**Films that contain selenium: band gap and ionisation energy**

The table below has 16 films that contain selenium in it. The columns are band gap and ionisation energy. None of it is measured. It all comes from PBEsol runs in SIESTA 5.4.2. Before these runs, the structures had already been relaxed, using r2SCAN.

```
crystal           crystal structure    film  band gap (eV)  ionisation energy (eV)
Sn3TeSeS(11-20)                P3m1   8.5 Å            0.8                    4.51
Tl3AsSe3(11-20)                 R3m   9.8 Å            1.2                    4.53
Pb2SeS(100)                  P4/nmm   6.4 Å            0.7                    4.54
Cu2GeSe3(100)                  Imm2   4.0 Å            0.8                    4.88
ZrHfSe4(010)                 P2_1/m   5.9 Å            0.6                    4.90
Zn5TeSeS3(010)                 Imm2   3.9 Å            2.2                    5.24
MgPbSeS(11-20)                P-6m2   3.9 Å            2.0                    5.38
Cd4Te2SeS(11-20)                R3m  11.0 Å            1.3                    5.45
Cd5TeSe2S2(100)               I-4m2   8.6 Å            1.3                    5.48
InAgSe2(110)                  I-42d  13.1 Å            0.9                    5.52
Lu2Se3(010)                    Immm   5.5 Å            1.9                    5.66
ZrSeO(100)                   P4/nmm   3.6 Å            1.2                    5.72
Cd3TeSe2(110)                Cmc2_1   4.3 Å            2.4                    5.86
MgZn4SeS4(11-20)                R3m   7.7 Å            2.7                    5.89
ZnSe(11-20)                wurtzite   8.1 Å            2.4                    6.01
Cd5SeS4(11-20)                  R3m   4.2 Å            2.3                    6.02
```

Now compare the band gap with the ionisation energy. A larger band gap mostly comes with a higher ionisation energy. The trend isn't perfect. Compare Zn5TeSeS3(010) with ZrSeO(100). Band gap: 2.2 eV and 1.2 eV. Ionisation energy: 5.24 eV and 5.72 eV. So Zn5TeSeS3(010) has the larger band gap, but its ionisation energy is lower. Split the table. The 4 crystals that contain cadmium have a mean ionisation energy of 5.70 eV. The others have 5.23 eV.